We calculated the Debye temperature, mean nearest-neighbour distance and formation energy of 12 crystals that contain oxygen with PBEsol+D3(BJ), using SIESTA 5.4.2. The values are collected below.

| crystal | structure | elastic Debye temperature (K) | mean nearest-neighbour distance (Å) | formation energy (eV/atom) |
|---|---|---|---|---|
| Ba2AgSbO6 | I4/m | 324.4 | 2.15 | −1.95 |
| BaSrAgSbO6 | I-4 | 352.3 | 2.14 | −1.95 |
| MgO | rock salt | 981.5 | 2.10 | −2.95 |
| ZnSnO3 | R32 | 448.6 | 2.03 | −1.65 |
| CdSnO3 | R32 | 380.1 | 2.12 | −1.51 |
| SiO2 | rutile | 1161.9 | 1.77 | −2.88 |
| AlInO3 | R3c | 630.4 | 1.93 | −2.52 |
| SrBiSbO6 | P312 | 335.8 | 2.10 | −1.65 |
| Ca2MgO3 | P-3m1 | 732.3 | 2.26 | −3.16 |
| LuAl3O6 | R3 | 668.6 | 1.90 | −3.36 |
| Sr6SnPbO2 | Fm-3m | 311.7 | 2.73 | −1.79 |
| Ca8Bi4SO | Cmmm | 271.5 | 2.66 | −1.57 |

Crystals with a higher Debye temperature mostly have a lower formation energy. Compare CdSnO3 and Sr6SnPbO2: the Debye temperature of CdSnO3 is higher (380.1 K against 311.7 K), while its formation energy of −1.51 eV/atom is higher than the −1.79 eV/atom of Sr6SnPbO2.

Among the 3 crystals that contain strontium, the Debye temperature averages 333.3 K. The other crystals average 622.1 K. At the two ends of the Debye temperature range are SiO2, with 1161.9 K, and Ca8Bi4SO, with 271.5 K.

Whether all of these crystals can actually be made is not settled by calculations like these. Some exist only on paper.